The following table summarises band gap, lattice parameter a and density for 11 crystals of space group R3c. The values were computed in CP2K at the LDA level. The column of mean atomic mass is derived from the chemical formula alone.

| crystal | band gap (eV) | a (Å) | density (g/cm³) | mean atomic mass (u) |
|---|---|---|---|---|
| TiCrO3 | 0.000 | 4.877 | 5.2 | 29.57 |
| TiAlO3 | 0.000 | 4.915 | 4.4 | 24.57 |
| CoBiO3 | 0.000 | 5.380 | 9.8 | 63.18 |
| GaInS3 | 0.262 | 6.323 | 4.8 | 56.14 |
| TiMnO3 | 0.387 | 5.091 | 4.9 | 30.16 |
| NaBiO3 | 0.569 | 5.651 | 7.1 | 55.99 |
| AlInS3 | 1.547 | 6.262 | 4.2 | 47.60 |
| ZnGeO3 | 1.871 | 4.983 | 6.7 | 37.20 |
| AlInO3 | 2.450 | 5.115 | 6.3 | 37.96 |
| LaBiO3 | 3.125 | 6.226 | 8.0 | 79.18 |
| YGaO3 | 3.917 | 5.365 | 6.3 | 41.33 |

The largest lattice parameter a in the table is found for GaInS3 (6.323 Å), the smallest for TiCrO3 (4.877 Å). Crystals with a larger lattice parameter a tend to have a higher mean atomic mass as well, though not without exceptions. One departure from this is found for AlInS3 compared with CoBiO3. The lattice parameter a is larger for AlInS3 (6.262 Å against 5.380 Å), but the mean atomic mass is lower (47.60 u against 63.18 u).